This screening covered 8 crystals of space group P4/mmm. Their transverse speed of sound, Young's modulus and volume per atom were computed with PW91 in SIESTA 5.4.2 and are collected in the table. The mean atomic mass depends only on the formula, so it is not a result of the calculations.

```
crystal    transverse speed of sound (km/s)  Young's modulus (GPa)  mean atomic mass (u)  volume per atom (Å³)
LiLaAg2                                 1.7                     47                    90                23.134
LuIn2Si                                 1.8                     66                   108                22.171
LuAlIn2                                 1.9                     78                   108                22.505
PdIr                                    2.5                    279                   149                14.743
FeCu                                    2.5                    142                    60                11.971
InH2F                                   2.7                     68                    34                15.817
Ba2SnPbO6                               3.2                    181                    70                15.876
ScH2F                                   3.9                     71                    16                15.284
```

On the whole, the higher the mean atomic mass, the lower the transverse speed of sound. PdIr goes against the trend when set beside LiLaAg2. Its mean atomic mass is higher, 149 u against 90 u, while its transverse speed of sound is higher, 2.5 km/s against 1.7 km/s.